## Formation energy, density, density of states near the Fermi level and mean nearest-neighbour distance across crystals that contain palladium

We calculated the formation energy, density, density of states near the Fermi level and mean nearest-neighbour distance of 13 crystals that contain palladium with PBE, using Quantum ESPRESSO 7.5, and collect the values below.

```
crystal,structure,formation energy (eV/atom),density (g/cm³),DOS within 0.2 eV of the Fermi level (states/eV per atom),mean nearest-neighbour distance (Å)
PdPt3Si3Ge,Pm,-0.60,11.3,0.259,2.452
CoPdPt2Si4,Pm,-0.62,9.7,0.280,2.374
Pd2Pt2Si3Ge,Pm,-0.55,10.1,0.284,2.450
NiPd3Si2Ge2,Pm,-0.43,7.9,0.319,2.426
Au5Pd3,I4/mmm,-0.08,16.0,0.438,2.865
Ti3NiPd2Ge3,Amm2,-0.67,7.7,0.562,2.503
Au2PdPt,P2/m,-0.02,17.4,0.644,2.860
Mn2Ni3Pd3N2,P4mm,0.14,8.3,0.659,2.103
Fe3Co2Pd,Cmmm,0.02,8.7,0.963,2.477
CoNiPd2,Pmm2,0.04,10.3,1.126,2.544
CoNi2Pd,R3m,0.07,9.6,1.335,2.503
Ni2Pd,Immm,0.04,9.9,1.681,2.550
Ti6PdPt,P4/mmm,-0.35,7.5,1.735,2.826
```

- The formation energy and the density of states near the Fermi level tend to move together. Where the formation energy is higher, the density of states near the Fermi level is mostly higher too.
- An exception appears between Mn2Ni3Pd3N2 (formation energy 0.14 eV/atom, density of states near the Fermi level 0.659 states/eV per atom) and Ti6PdPt (formation energy −0.35 eV/atom, density of states near the Fermi level 1.735 states/eV per atom). The formation energy is higher for Mn2Ni3Pd3N2, but its density of states near the Fermi level is lower.
- The comparison of Pd2Pt2Si3Ge with Ti3NiPd2Ge3 gives one more exception. With −0.55 eV/atom, the formation energy of Pd2Pt2Si3Ge is higher than the −0.67 eV/atom of Ti3NiPd2Ge3, but the density of states near the Fermi level of Pd2Pt2Si3Ge is lower, 0.284 states/eV per atom against 0.562 states/eV per atom.
- Crystals that contain germanium (4 in the table) reach a mean formation energy of −0.56 eV/atom, compared with −0.08 eV/atom for the rest.
- The formation energy is highest for Mn2Ni3Pd3N2 at 0.14 eV/atom and lowest for Ti3NiPd2Ge3 at −0.67 eV/atom.